Density and mean nearest-neighbour distance for crystals that contain ruthenium

This page collects calculated density and mean nearest-neighbour distance for 16 crystals that contain ruthenium. The calculations used MACE-MPA-0 as implemented in MACE 0.3.16. Only the mean atomic mass is not a calculated value. It is derived from the formula.

```
crystal     structure  density (g/cm³)  mean nearest-neighbour distance (Å)  mean atomic mass (u)
RuW              R-3m           15.630                                 2.76                142.45
Mg3Ru2         P4_132            5.411                                 2.73                 55.01
LaRu2          P6/mmm            8.445                                 2.71                113.68
RhRu           P4/mmm           12.047                                 2.70                101.99
Ir3Ru4Re         P3m1           17.049                                 2.67                145.89
IrRu             P3m1           17.249                                 2.67                146.64
RhRu5           P-6m2           12.107                                 2.65                101.38
TiCoRuMo         Pmmm            9.004                                 2.65                 75.95
PtRu2       CdI2 type           15.116                                 2.64                132.41
CaRu2Ge2       I4/mmm            6.813                                 2.63                 77.50
CuRu3            Pmm2           11.382                                 2.61                 91.69
Al3Ru            R-3m            4.952                                 2.60                 45.50
Ba2HfRuO6      P4/mmm            7.597                                 2.22                 65.02
Li3PdRu3O8       R-3m            5.841                                 2.10                 37.23
SrCaRuO4         I4mm            5.164                                 2.10                 41.82
Na4RuO4          I4/m            3.402                                 2.09                 28.56
```

The mean nearest-neighbour distance and the mean atomic mass tend to rise together: where the mean nearest-neighbour distance is larger, the mean atomic mass is usually higher. Mg3Ru2 goes against this tendency. Its mean nearest-neighbour distance is larger than that of PtRu2 (2.73 Å against 2.64 Å), yet its mean atomic mass is lower (55.01 u against 132.41 u). With a mean nearest-neighbour distance of 2.64 Å for PtRu2 and 2.63 Å for CaRu2Ge2, the two are close in mean nearest-neighbour distance, yet their mean atomic masses differ clearly: 132.41 u against 77.50 u.

Whether all of these crystals can actually be made is not settled by calculations like these. Some exist only on paper.